**Table of formation energy, density and mean nearest-neighbour distance for crystals of space group I4/mmm**

For 11 crystals of space group I4/mmm, the formation energy, density and mean nearest-neighbour distance were calculated with PBEsol in VASP 6.6.1. The results follow.

\begin{tabular}{lrrr}
\hline
crystal & formation energy (eV/atom) & density (g/cm³) & mean nearest-neighbour distance (Å) \\
\hline
K2Mg5Sn3 & -0.2422 & 3.25 & 3.080 \\
Al5Sn2 & 0.1069 & 4.53 & 2.915 \\
LaMn4Al8 & -0.3026 & 4.76 & 2.634 \\
CrRe2MoO12 & -1.6785 & 5.70 & 1.843 \\
Sr4TaNbAl2O12 & -3.1184 & 6.03 & 2.078 \\
Ga2Cu2Se3S & -0.2808 & 6.46 & 2.545 \\
Fe4Co & -0.0106 & 8.52 & 2.421 \\
W2MoSi6 & -0.5005 & 8.74 & 2.590 \\
Hf4NbN5 & -1.8367 & 13.04 & 2.213 \\
Nb3Au4 & -0.1293 & 14.76 & 2.822 \\
In2AgAu11Sn2 & -0.0803 & 15.66 & 2.930 \\
\hline
\end{tabular}

- The mean nearest-neighbour distance ranges from 1.843 Å for CrRe2MoO12 to 3.080 Å for K2Mg5Sn3.
- Crystals with a higher formation energy tend to have a larger mean nearest-neighbour distance as well.
- Compare Fe4Co and K2Mg5Sn3. The formation energy is higher for Fe4Co (−0.0106 eV/atom) than for K2Mg5Sn3 (−0.2422 eV/atom), while the mean nearest-neighbour distance is smaller for Fe4Co (2.421 Å) than for K2Mg5Sn3 (3.080 Å).